### Crystals of four elements, calculated mean nearest-neighbour distances

The mean nearest-neighbour distances given here for 13 crystals of four elements were calculated, with rev-vdW-DF2 as the method and VASP as the code. Keep in mind that the mean atomic mass comes from the formula alone, not from the calculations.

| crystal | structure | mean atomic mass (u) | mean nearest-neighbour distance (Å) |
|---|---|---|---|
| WPbSeS3 | P3m1 | 94.37 | 2.60 |
| TiMo3Te3S5 | P3m1 | 73.23 | 2.54 |
| NbPtSe2S2 | P-6m2 | 85.01 | 2.52 |
| CoIrBi2O6 | P4mm | 76.51 | 2.06 |
| In4GeTe6S | P-3m1 | 110.80 | 2.91 |
| Si3Ge2Sn3C4 | P3m1 | 52.81 | 2.10 |
| PbBi2Te2S2 | R3m | 134.93 | 2.94 |
| TiSi5SnC5 | P3m1 | 30.59 | 1.98 |
| KSn2AsBr2 | P-6m2 | 85.21 | 3.09 |
| Nb2WMoS8 | Pmm2 | 60.17 | 2.43 |
| GaInAsI | P-6m2 | 96.59 | 2.77 |
| CdSiAsBr | P3m1 | 73.83 | 2.60 |
| NbMoTe3Se | P3m1 | 108.44 | 2.71 |

The mean atomic mass and the mean nearest-neighbour distance broadly follow each other in this table: where one is higher, the other is mostly larger. An example that does not fit is NbMoTe3Se, whose mean atomic mass (108.44 u) is higher than that of KSn2AsBr2 (85.21 u), although its mean nearest-neighbour distance (2.71 Å) is smaller than that of KSn2AsBr2 (3.09 Å). KSn2AsBr2 has the largest mean nearest-neighbour distance in the table, 3.09 Å, and TiSi5SnC5 the smallest, 1.98 Å.